I used VASP 6.6.1 with HSE06 to calculate the minimum direct gaps of 13 crystals of space group P3m1 that contain phosphorus. The table collects the results. The structures used here were relaxed beforehand with PBEsol. The mean atomic mass is listed for reference and follows from the formula alone.

| crystal | mean atomic mass (u) | minimum direct gap (eV) |
|---|---|---|
| AlIn2Sb2P | 88.5 | 0.18 |
| Al2PN | 24.7 | 0.21 |
| InBPN | 42.7 | 0.72 |
| Ga5InAs5P | 72.4 | 0.93 |
| Al3BAs2P2 | 37.9 | 1.41 |
| AlB3P2N2 | 18.7 | 1.66 |
| Al2GaInP4 | 45.3 | 1.96 |
| AlIn3P4 | 61.9 | 1.98 |
| AlGa2As2P | 57.9 | 1.99 |
| Al2GaAs2P | 50.8 | 2.32 |
| NaLi5P2 | 15.0 | 2.42 |
| LuCuPI | 99.1 | 2.54 |
| Al2InP3 | 43.6 | 2.80 |

The minimum direct gap and the mean atomic mass do not appear to be related in any clear way here. Averaged over the 3 crystals that contain nitrogen, the minimum direct gap is 0.86 eV. For the rest it is 1.85 eV.